**Maximum zone-centre phonon frequency without LO shift and density across crystals that contain selenium**

Maximum zone-centre phonon frequency without LO shift and density, calculated with PBE in the unnamed plane-wave code, for 12 crystals that contain selenium. Values are below.

| crystal | max. phonon at Γ, no LO shift (cm⁻¹) | density (g/cm³) |
|---|---|---|
| Ag2Se (antifluorite) | 67.82 | 7.32 |
| VWSe4 (Cmmm) | 288.06 | 7.16 |
| CdSe (NiAs type) | 148.88 | 6.64 |
| In2TeSe (P4/mmm) | 124.81 | 6.32 |
| RbHg2AsSe (I-4m2) | 168.24 | 5.97 |
| Cu2ZnSnSe4 (I-42m) | 212.79 | 5.44 |
| ZnCd4Se5 (Imm2) | 196.67 | 5.32 |
| AlInHgSe2O2 (C2) | 811.01 | 5.31 |
| InCuSe2 (P6_3/mmc) | 310.21 | 5.06 |
| Zn5TeSe3S (Imm2) | 276.85 | 5.01 |
| ZnBe3Se3S (R3m) | 552.09 | 4.16 |
| Mg3ZnSe4 (P-43m) | 296.77 | 3.61 |

The density of Ag2Se is the highest here, 7.32 g/cm³. That of Mg3ZnSe4 is the lowest, 3.61 g/cm³. Trend: higher density, lower maximum zone-centre phonon frequency without LO shift. It holds for most rows, not all. Compare VWSe4 and RbHg2AsSe. VWSe4 has the higher density, 7.16 g/cm³ against 5.97 g/cm³. But its maximum zone-centre phonon frequency without LO shift is higher, 288.06 cm⁻¹ against 168.24 cm⁻¹. Average density: 4.71 g/cm³ over the 5 crystals that contain zinc, 6.25 g/cm³ over all others. Similar density, different maximum zone-centre phonon frequency without LO shift: ZnCd4Se5 (5.32 g/cm³, 196.67 cm⁻¹) and AlInHgSe2O2 (5.31 g/cm³, 811.01 cm⁻¹).